Density, formation energy and mean nearest-neighbour distance of crystals that contain silicon

For 18 crystals that contain silicon, we calculated the density, formation energy and mean nearest-neighbour distance with PBE, running VASP 6.6.1. Here is what came out. Unlike the other columns, the mean atomic mass comes straight from the formula rather than from the calculations.

| crystal | structure | density (g/cm³) | formation energy (eV/atom) | mean atomic mass (u) | mean nearest-neighbour distance (Å) |
|---|---|---|---|---|---|
| TiTa3Si4 | Fmmm | 9.359 | -0.3115 | 87.9 | 2.60 |
| VW4Si9Ge | I4mm | 8.987 | -0.3084 | 74.1 | 2.59 |
| Hf2Si2PI | P4mm | 7.911 | -0.6149 | 95.2 | 2.68 |
| CoNi2PtSi4 | P2_1/m | 7.776 | -0.5610 | 60.5 | 2.31 |
| Ni8Si3Ge5 | Pm | 7.228 | -0.3679 | 57.3 | 2.33 |
| Ni4Si3Sn | R3 | 7.003 | -0.2393 | 54.7 | 2.37 |
| TiTaSi4 | F222 | 6.547 | -0.5171 | 56.9 | 2.55 |
| SiGe2Pb | I-42d | 5.886 | 0.1721 | 95.1 | 2.52 |
| HfSi2GeO8 | I-4m2 | 5.793 | -2.4759 | 36.3 | 1.71 |
| Zn3SiO5 | P4/nmm | 5.102 | -1.7990 | 33.8 | 1.81 |
| FeCoNi2Si8 | Cm | 4.854 | -0.4118 | 38.1 | 2.31 |
| Si2Ge7Sn | R3m | 4.677 | 0.0525 | 68.3 | 2.48 |
| Ti2NbVSi8 | C222 | 4.606 | -0.5304 | 38.7 | 2.52 |
| Si3Pb3P8 | Pm | 4.458 | 0.1309 | 68.1 | 2.41 |
| Si4Ge3Sn3 | Imm2 | 4.420 | 0.1199 | 68.6 | 2.51 |
| V2CoNiSi8 | C2/m | 4.358 | -0.2510 | 37.0 | 2.34 |
| SiGe | P6_3mc | 3.813 | 0.0397 | 50.4 | 2.41 |
| CaAl2Si2O8 | P-3c1 | 2.686 | -3.0085 | 21.4 | 1.71 |

The mean atomic mass barely separates HfSi2GeO8 from V2CoNiSi8, at 36.3 u and 37.0 u, while the mean nearest-neighbour distance does, at 1.71 Å and 2.34 Å. Where the mean atomic mass is higher, the mean nearest-neighbour distance is usually larger too. The trend does not hold for CoNi2PtSi4 compared with Ti2NbVSi8. With 60.5 u against 38.7 u, CoNi2PtSi4 has the higher mean atomic mass, but its mean nearest-neighbour distance of 2.31 Å is smaller than that of Ti2NbVSi8, which is 2.52 Å. These calculations don't settle whether each crystal can be made. A few of them exist only on paper so far.